## Computed onset of strong absorption, formation energy and median optical transition energy in crystals that contain lead

Shown below are 6 crystals that contain lead with their onset of strong absorption, formation energy and median optical transition energy. All values were calculated with HSE06 using VASP 6.6.1.

```
crystal	onset of absorption above 10 per μm (eV)	formation energy (eV/atom)	median optical transition energy (eV)
SiPb6O8 (F-43m)	4.096	-1.49	6.8
PbTe (NiAs type)	1.932	-0.43	3.0
Ba3PbO4 (Amm2)	3.723	-2.25	8.4
Ti2SnPbO6 (I4mm)	3.697	-2.40	7.8
ZrSnPb2O6 (P4/mmm)	4.688	-1.97	7.6
MgPb2SeS2 (I4/mmm)	2.325	-0.82	4.4
```

The highest formation energy in the table belongs to PbTe (-0.43 eV/atom), the lowest to Ti2SnPbO6 (-2.40 eV/atom). As a rule, a higher formation energy goes with a lower median optical transition energy, though the pattern is not strict. Ba3PbO4 and Ti2SnPbO6 go against this tendency. The formation energy of Ba3PbO4 is higher (-2.25 eV/atom against -2.40 eV/atom), while its median optical transition energy is higher: 8.4 eV against 7.8 eV.